Calculated Young's modulus, bulk modulus and density of crystals of space group Cmcm

Calculated values of Young's modulus, bulk modulus and density are given below for 13 crystals of space group Cmcm. All were obtained with PET-OMat-S in UPET.

<table>
<tr><th>crystal</th><th>Young's modulus (GPa)</th><th>bulk modulus (GPa)</th><th>density (g/cm³)</th></tr>
<tr><td>CrHSe2</td><td>57</td><td>53.75</td><td>4.6</td></tr>
<tr><td>TaSbO5</td><td>109</td><td>102.09</td><td>4.8</td></tr>
<tr><td>Li2AgSb</td><td>42</td><td>30.14</td><td>4.9</td></tr>
<tr><td>Ti3Co2Si3</td><td>222</td><td>165.77</td><td>5.3</td></tr>
<tr><td>TiV2C</td><td>264</td><td>213.49</td><td>5.8</td></tr>
<tr><td>Ge3Pb</td><td>62</td><td>45.12</td><td>6.2</td></tr>
<tr><td>HfTi2AlN</td><td>233</td><td>140.34</td><td>7.0</td></tr>
<tr><td>CeFeNiSi</td><td>94</td><td>119.64</td><td>7.3</td></tr>
<tr><td>ScZnAu</td><td>92</td><td>96.38</td><td>9.2</td></tr>
<tr><td>FeCo6Pt</td><td>214</td><td>164.04</td><td>10.8</td></tr>
<tr><td>CuAgAu2Sn2</td><td>55</td><td>85.49</td><td>11.2</td></tr>
<tr><td>TaCoCu</td><td>191</td><td>188.45</td><td>12.7</td></tr>
<tr><td>Ta2WC3</td><td>461</td><td>323.75</td><td>14.7</td></tr>
</table>

A higher bulk modulus mostly goes with a higher Young's modulus. One departure from this is found for TaCoCu compared with HfTi2AlN. The bulk modulus is higher for TaCoCu (188.45 GPa against 140.34 GPa), but the Young's modulus is lower (191 GPa against 233 GPa). If the table is divided, the 3 crystals that contain tantalum give a mean bulk modulus of 204.76 GPa, and the others give 111.42 GPa.